**Computed minimum direct gap, ionisation energy and electron affinity for films with (110) faces**

For 7 films with (110) faces, the minimum direct gap, ionisation energy and electron affinity were calculated with RPBE using GPAW 26.7.0, and the results are collected below. The geometries come from a prior relaxation with LDA.

| crystal | crystal structure | film | minimum direct gap (eV) | ionisation energy (eV) | electron affinity (eV) |
|---|---|---|---|---|---|
| LuScAl2N4(110) | – | 8 Å, Lu at the surface | 0.48 | 2.2 | 1.7 |
| InSb(110) | zinc blende | 6.8 Å | 0.85 | 4.3 | 4.2 |
| PbTe(110) | rock salt | 9.0 Å | 1.01 | 4.4 | 3.4 |
| ScAlN2(110) | – | 8 Å, Sc at the surface | 1.39 | 3.4 | 2.0 |
| ScAl2GaN4(110) | – | 8 Å, Ga at the surface | 1.44 | 4.7 | 3.4 |
| TiO2(110) | P4_2/mnm | 12.9 Å | 2.20 | 7.2 | 5.0 |
| Ta2O5(110) | Cmmm | 7.3 Å | 3.32 | 6.5 | 3.9 |

A larger minimum direct gap mostly goes with a higher ionisation energy, though not in every case. ScAlN2(110) runs against this trend: its minimum direct gap is larger than that of InSb(110) (1.39 eV against 0.85 eV), yet its ionisation energy is lower (3.4 eV against 4.3 eV). Ta2O5(110) has the largest minimum direct gap (3.32 eV) and LuScAl2N4(110) the smallest minimum direct gap (0.48 eV).